Formation energy, mean nearest-neighbour distance, bulk modulus and Young's modulus for a set of crystals that contain zirconium

The formation energy, mean nearest-neighbour distance, bulk modulus and Young's modulus in this table were calculated for 10 crystals that contain zirconium with MACE-MPA-0. The calculations were run in MACE.

```
crystal	formation energy (eV/atom)	mean nearest-neighbour distance (Å)	bulk modulus (GPa)	Young's modulus (GPa)
Zr2Ti2SeS7 (Cm)	-1.3494	2.47	44.2	64
ScZrAg6 (P-6m2)	-0.0930	2.96	85.1	84
Zr4Hf3Pb (Pmm2)	-0.0221	3.14	100.8	99
Zr2AuRhSn2 (R3m)	-0.6748	2.73	117.1	128
Mg4ZrHfO8 (C2/m)	-3.1174	2.05	141.9	183
Ce3ZrO8 (Pm-3m)	-3.5638	2.29	188.5	173
ZrGeO4 (Pmmm)	-2.5223	1.99	192.7	235
Zr3CN2 (P6_322)	-1.4172	2.32	219.3	345
ZrNbSi2O8 (I-4)	-2.9254	1.75	219.7	259
ZrHf3CN3 (I4mm)	-1.6536	2.27	287.0	423
```

- In general, the formation energy tends to be higher where the mean nearest-neighbour distance is larger, though not in every case.
- Ce3ZrO8 goes against this trend. Its mean nearest-neighbour distance is larger than that of ZrGeO4, 2.29 Å against 1.99 Å. Yet its formation energy is lower, −3.5638 eV/atom against −2.5223 eV/atom.
- At −0.0221 eV/atom, the formation energy of Zr4Hf3Pb is the highest listed here. The lowest value, −3.5638 eV/atom, is that of Ce3ZrO8.
- Ce3ZrO8 and ZrHf3CN3 differ little in mean nearest-neighbour distance (2.29 Å and 2.27 Å) but clearly in formation energy (−3.5638 eV/atom and −1.6536 eV/atom).
- Averaged over the 4 crystals that contain oxygen, the formation energy is −3.0322 eV/atom, compared with −0.8683 eV/atom for the rest.

Whether each of these crystals can actually be made is not decided by such calculations, and some exist only on paper.